We consider here 15 crystals of three elements, whose formation energy and elastic constant C12 were computed with PET-MAD-S 1.6 in UPET 0.3.1 and are listed in the table that follows.

| crystal | structure | formation energy (eV/atom) | C12 (GPa) |
|---|---|---|---|
| AuHgH3 | cubic perovskite | 0.909 | 84 |
| P3Se2S | P-3m1 | 0.440 | 66 |
| Ag4SbAs | P4mm | 0.146 | 62 |
| LiMgC12 | P6/mmm | 0.018 | 134 |
| TaNbMo2 | Heusler | -0.154 | 103 |
| HfSi4C5 | I-4 | -0.248 | 123 |
| HgPbTe2 | R-3m | -0.277 | 40 |
| ZnSnSe2 | R-3m | -0.457 | 52 |
| MgReN2 | P6_3/mmc | -0.548 | 249 |
| ZnCd4Te5 | R3m | -0.572 | 29 |
| NbVC2 | P4/mmm | -0.575 | 216 |
| La2Be3As4 | P-6m2 | -0.744 | 50 |
| Y3PbC | Pm-3m | -0.754 | 39 |
| TiMo3N4 | P-6m2 | -0.851 | 160 |
| VWN2 | P-6m2 | -0.853 | 199 |

The elastic constant C12 ranges from 29 GPa for ZnCd4Te5 to 249 GPa for MgReN2. Knowing the elastic constant C12 of a crystal in this set would tell one little about its formation energy.